**Calculated volume per atom and minimum direct gap for crystals that contain sulfur**

I calculated the volume per atom and minimum direct gap of 17 crystals that contain sulfur with WC in GPAW 26.7.0, and the results are in the table below. Unlike the other columns, the mean atomic mass was not calculated but taken from the formula.

```
crystal	structure	mean atomic mass (u)	volume per atom (Å³)	minimum direct gap (eV)
PtS	P4_2/mmc	113.6	18.421	0.40
Zn3Hg3Se2S4	P3m1	90.3	23.400	0.23
BaS	rock salt	84.7	32.020	2.10
Zn3HgSe2S2	P3m1	77.3	22.306	0.69
CdS	wurtzite	72.2	24.672	1.06
Zn3CdSe2S2	P3m1	66.3	22.026	0.70
Zn3SeS2	I-4m2	56.5	20.176	1.68
CsAlS2	Fd-3m	56.0	32.497	1.84
MgZnCdS3	P3m1	49.7	22.076	1.60
AlPSe2S2	C2	46.7	23.725	1.57
Mg3Zn3Se2S4	P3m1	46.3	21.941	1.67
Ca3SeS2	P-3m1	43.9	23.376	2.75
Al2CdS4	spinel	42.1	19.248	2.51
CaBeSeS	P3m1	40.0	22.640	1.67
Mg3CdS4	P3m1	39.2	23.092	2.18
ZnAl2S4	spinel	35.4	17.763	2.39
Ca2MgS3	P-3m1	33.4	20.701	3.23
```

Of all the crystals here, Ca2MgS3 has the largest minimum direct gap (3.23 eV), while Zn3Hg3Se2S4 has the smallest (0.23 eV). There is a general tendency for the mean atomic mass to fall as the minimum direct gap rises, though not in every case. This does not hold for BaS and AlPSe2S2. Although BaS has a larger minimum direct gap, 2.10 eV against 1.57 eV, its mean atomic mass of 84.7 u is higher than the 46.7 u of AlPSe2S2. For the 3 crystals that contain calcium, the average minimum direct gap is 2.55 eV. For all the others it is 1.47 eV.